Calculated mean nearest-neighbour distance, shear modulus, bulk modulus and Debye temperature for crystals that contain magnesium

For 14 crystals that contain magnesium I calculated the mean nearest-neighbour distance, shear modulus, bulk modulus and Debye temperature with MACE-MPA-0, using MACE. The results are in the table.

| crystal | structure | mean nearest-neighbour distance (Å) | shear modulus (GPa) | bulk modulus (GPa) | elastic Debye temperature (K) |
|---|---|---|---|---|---|
| MgHgTe2 | P3m1 | 2.8389 | 13.2 | 34.05 | 155.92 |
| Mg3Zn5Te8 | Pm | 2.7128 | 17.4 | 41.91 | 203.57 |
| Mg3TeSe2 | Cmc2_1 | 2.6359 | 16.0 | 42.51 | 235.56 |
| MgZn3TeS3 | Amm2 | 2.4107 | 21.0 | 56.32 | 269.03 |
| SrMgS2 | R-3m | 2.7689 | 32.7 | 57.47 | 372.08 |
| Mg7ZnSe8 | Cmmm | 2.7318 | 39.9 | 62.73 | 364.18 |
| MgZn4S3O2 | Imm2 | 2.1084 | 32.8 | 78.00 | 368.68 |
| MgZn3F8 | Immm | 2.0420 | 41.2 | 93.03 | 450.43 |
| Mg3ZnCd2O6 | Cm | 2.0265 | 31.3 | 98.94 | 363.61 |
| MgCd2CoO4 | Cm | 2.0565 | 23.3 | 100.96 | 288.98 |
| Mg3CuO4 | Cm | 2.0296 | 35.4 | 129.29 | 463.70 |
| MgMoPb2O6 | C2/m | 2.0966 | 54.0 | 129.57 | 367.58 |
| MgCu3O4 | Pm-3m | 2.1187 | 44.1 | 169.97 | 427.12 |
| MgHfO3 | Pnma | 2.0685 | 93.7 | 170.57 | 527.64 |

Crystals with a higher Debye temperature mostly had a higher shear modulus as well. Mg3CuO4 and MgMoPb2O6 did not fit this. The Debye temperature of Mg3CuO4 was higher (463.70 K against 367.58 K), but its shear modulus was lower, 35.4 GPa against 54.0 GPa. SrMgS2 and Mg7ZnSe8 broke the trend as well: SrMgS2 had the higher Debye temperature (372.08 K against 364.18 K), yet its shear modulus was lower than that of Mg7ZnSe8 (32.7 GPa against 39.9 GPa). For the 4 crystals that contain tellurium, the Debye temperature averaged 216.02 K, compared with 399.40 K for the remaining ones. MgHfO3 had the highest Debye temperature in the table (527.64 K), and MgHgTe2 had the lowest Debye temperature (155.92 K).

Calculations of this kind did not show whether all of these crystals can be made, and some of them exist only on paper.